Calculated values of volume per atom, minimum direct gap and effective hole mass are given below for 6 crystals of space group I4_1/amd. All calculations used SCAN and were run in VASP.

```
crystal  volume per atom (Å³)  minimum direct gap (eV)  hole mass (mₑ)
SnO2                   13.595                     2.66            3.03
SiO2                    8.524                     7.91            2.42
AgReS4                 25.533                     1.40            1.81
LiInO2                 10.828                     3.17            0.95
TlReS4                 29.777                     1.20            0.70
NaReS4                 27.644                     0.47            0.61
```

- A larger volume per atom tends to go with a smaller minimum direct gap, although not in every case.
- Compare TlReS4 with NaReS4: volume per atom 29.777 Å³ against 27.644 Å³, minimum direct gap 1.20 eV against 0.47 eV. Here the larger volume per atom comes with a larger minimum direct gap, contrary to the tendency.
- Averaged over the 3 crystals that contain rhenium, the minimum direct gap is 1.02 eV. For the others the mean is 4.58 eV.